**Transverse speed of sound and longitudinal speed of sound of crystals that contain tungsten**

This table lists 16 crystals that contain tungsten. For each one it gives the transverse speed of sound and longitudinal speed of sound. All values were calculated with GFN1-xTB in tblite.

```
crystal	structure	transverse speed of sound (km/s)	longitudinal speed of sound (km/s)
TaW7	P2/m	2.91	5.33
TaW6	C2/m	2.90	5.31
NbW6	C2/m	2.90	5.36
TaW12Mo	P-1	2.88	5.26
NbW6	Fmmm	2.83	5.24
CrW7	C2/m	2.81	5.21
Rh7W	Fm-3m	2.80	5.18
TaNbW12	Cmmm	2.80	5.19
TaW7	Cmmm	2.79	5.11
Ir7W	Fm-3m	2.48	4.34
WSe2	Pa-3	2.42	6.20
ZrWS4	Pc	2.31	4.30
AgW3S3	P6_3/m	1.63	3.66
HfW3Se8	P1	1.61	2.82
Zr2HfWS8	C2/m	1.60	2.90
LiW6Se8	R-3	1.55	3.07
```

The longitudinal speed of sound runs from 2.82 km/s for HfW3Se8 up to 6.20 km/s for WSe2. Put the transverse speed of sound next to the longitudinal speed of sound. Mostly, when one goes up, so does the other. The trend isn't perfect. Compare NbW6 (Fmmm) with WSe2. Transverse speed of sound: 2.83 km/s and 2.42 km/s. Longitudinal speed of sound: 5.24 km/s and 6.20 km/s. So NbW6 (Fmmm) has the higher transverse speed of sound, but its longitudinal speed of sound is lower. There are 3 crystals here that contain sulfur. On average their longitudinal speed of sound is 3.62 km/s, against 4.89 km/s for the remaining ones.